Each row below is one of 12 crystals with the fcc structure, with its density and lattice parameter a as calculated by SevenNet using SevenNet-0.

| crystal | density (g/cm³) | a (Å) |
|---|---|---|
| W | 18.5 | 4.04 |
| Pd | 11.4 | 3.96 |
| Co | 9.0 | 3.52 |
| Cd | 8.2 | 4.49 |
| Nb | 8.2 | 4.23 |
| Sb | 7.3 | 4.79 |
| In | 6.9 | 4.80 |
| La | 6.2 | 5.29 |
| Ga | 6.1 | 4.23 |
| Ca | 1.6 | 5.53 |
| K | 0.9 | 6.69 |
| Li | 0.6 | 4.32 |

The lattice parameter a spans from 3.52 Å for Co up to 6.69 Å for K. The lattice parameter a mostly runs against the density: when the density is higher, the lattice parameter a is usually smaller. The trend does not hold for La and Li. La has a higher density than Li (6.2 g/cm³ and 0.6 g/cm³). Its lattice parameter a of 5.29 Å is still larger than the 4.32 Å of Li.